This table covers 15 point defects in crystals that contain titanium. For each it gives density of states near the Fermi level, change in volume per atom and distance to the site's neighbours, as calculated with r2SCAN using the unnamed plane-wave code.

```
crystal    crystal structure                      defect  DOS within 0.4 eV of the Fermi level (states/eV per atom)  change in volume (%)  mean distance to neighbours (Å)
Ti5Nb                 P6/mmm  Zr-doped, cell of 36 atoms                                                        1.2                   1.1                             3.04
Ti                    P6/mmm   W-doped, cell of 48 atoms                                                        1.1                  −0.2                             2.85
TiAl                  P4/mmm  Ge-doped, cell of 32 atoms                                                        0.8                  −0.4                             2.82
TiAu2                 I4/mmm  Pt-doped, cell of 27 atoms                                                        0.5                  −0.6                             2.80
TiPd3               P6_3/mmc  Nb-doped, cell of 48 atoms                                                        0.5                   0.3                             2.76
Ti2PdPt9              P4/mmm  Co-doped, cell of 24 atoms                                                        0.7                  −0.9                             2.72
Ti4Si5Ge3                 C2  Al-doped, cell of 36 atoms                                                        0.4                   0.1                             2.71
TiAlCu2              Heusler  Sn-doped, cell of 32 atoms                                                        0.4                   1.6                             2.69
Ti5Si3              P6_3/mcm  Hf-doped, cell of 48 atoms                                                        0.6                   0.9                             2.67
TiNiSi2                 Pmmm  Fe-doped, cell of 32 atoms                                                        0.5                   0.2                             2.58
Ti4C3N                 Pm-3m   F-doped, cell of 32 atoms                                                        0.2                   1.2                             2.31
Ti3AlC2             P6_3/mmc  Zr-doped, cell of 48 atoms                                                        0.3                   1.1                             2.20
TiC                rock salt  Mn-doped, cell of 32 atoms                                                        0.1                  −0.8                             2.13
Ti6NbN7                 R-3m                     4.76% C                                                        0.4                   0.3                             2.13
Ti2O               CdI2 type                     5.56% N                                                        0.4                   0.1                             2.10
```

At 3.04 Å, the distance to the site's neighbours of Zr-doped Ti5Nb is the largest here. The distance to the site's neighbours of Ti2O with 5.56% N, 2.10 Å, is the smallest. In general, the higher the density of states near the Fermi level, the larger the distance to the site's neighbours. This does not hold for Ti2O with 5.56% N and F-doped Ti4C3N. Ti2O with 5.56% N has the higher density of states near the Fermi level of the two, 0.4 states/eV per atom against 0.2 states/eV per atom. Its distance to the site's neighbours of 2.10 Å is smaller than the 2.31 Å of F-doped Ti4C3N. Fe-doped TiNiSi2 against Al-doped Ti4Si5Ge3 is a further exception. For Fe-doped TiNiSi2 the density of states near the Fermi level is 0.5 states/eV per atom, for Al-doped Ti4Si5Ge3 it is 0.4 states/eV per atom, so Fe-doped TiNiSi2 has the higher density of states near the Fermi level. The distance to the site's neighbours of Fe-doped TiNiSi2 is 2.58 Å, which is smaller than 2.71 Å. The mean distance to the site's neighbours is 2.21 Å for the 3 crystals that contain carbon and 2.66 Å for the rest.